## Crystals of two elements: elastic constant C33 and transverse speed of sound

Below are the elastic constant C33 and transverse speed of sound for 10 crystals of two elements, calculated with LDA as implemented in GPAW.

| crystal | C33 (GPa) | transverse speed of sound (km/s) |
|---|---|---|
| HfN (NiAs type) | 616.19 | 3.661 |
| TaB2 (P6/mmm) | 510.06 | 4.230 |
| NbW3 (P4/mmm) | 509.94 | 2.796 |
| TaP (I4_1md) | 314.63 | 3.275 |
| NbP (I4_1md) | 283.80 | 4.167 |
| Li2Pt (P6/mmm) | 276.53 | 1.954 |
| NbAs (I4_1md) | 245.66 | 3.451 |
| ZnO (wurtzite) | 243.14 | 2.689 |
| CdSe (wurtzite) | 92.20 | 1.660 |
| NaGe2 (CdI2 type) | 36.27 | 2.082 |

- TaB2 has the highest transverse speed of sound in the table at 4.230 km/s, while CdSe has the lowest at 1.660 km/s.
- As a rough rule in this table, the transverse speed of sound is higher for crystals whose elastic constant C33 is higher, although not every pair follows it.
- One pair that goes against the trend is NbW3 and NbP. The elastic constant C33 is 509.94 GPa for NbW3 and 283.80 GPa for NbP, while the transverse speed of sound is 2.796 km/s and 4.167 km/s, so the transverse speed of sound of NbW3 is lower despite its higher elastic constant C33.
- Li2Pt versus ZnO breaks the pattern too. Although Li2Pt is the one with the higher elastic constant C33 (276.53 GPa, where ZnO has 243.14 GPa), its transverse speed of sound is lower, with 1.954 km/s for Li2Pt compared with 2.689 km/s for ZnO.
- For TaB2 and NbW3 the elastic constant C33 is practically the same (510.06 GPa and 509.94 GPa), whereas the transverse speed of sound comes out at 4.230 km/s and 2.796 km/s respectively.